## Calculated values of minimum optical phonon frequency and birefringence: crystals of three elements

Calculated minimum optical phonon frequency and birefringence are given below for 9 crystals of three elements. All values were obtained with r2SCAN using the unnamed plane-wave code.

| crystal | min. optical phonon at Γ (cm⁻¹) | birefringence, extraordinary less ordinary index |
|---|---|---|
| KLuS2 (R-3m) | 100.56 | -0.257 |
| ZrSnO3 (R3m) | 149.89 | -0.107 |
| TiSnO4 (I-4m2) | 101.07 | -0.060 |
| Y3AlO6 (R3) | 161.97 | -0.052 |
| HfRhP (half-Heusler) | 209.92 | 0.000 |
| TiGeO4 (I-4m2) | 195.36 | 0.024 |
| SrCa2As2 (P-3m1) | 97.98 | 0.080 |
| LiGaSe2 (I-42d) | 76.12 | 0.085 |
| SiSnC2 (P3m1) | 175.85 | 0.142 |

Knowing the minimum optical phonon frequency of a crystal in this set gives little indication of its birefringence.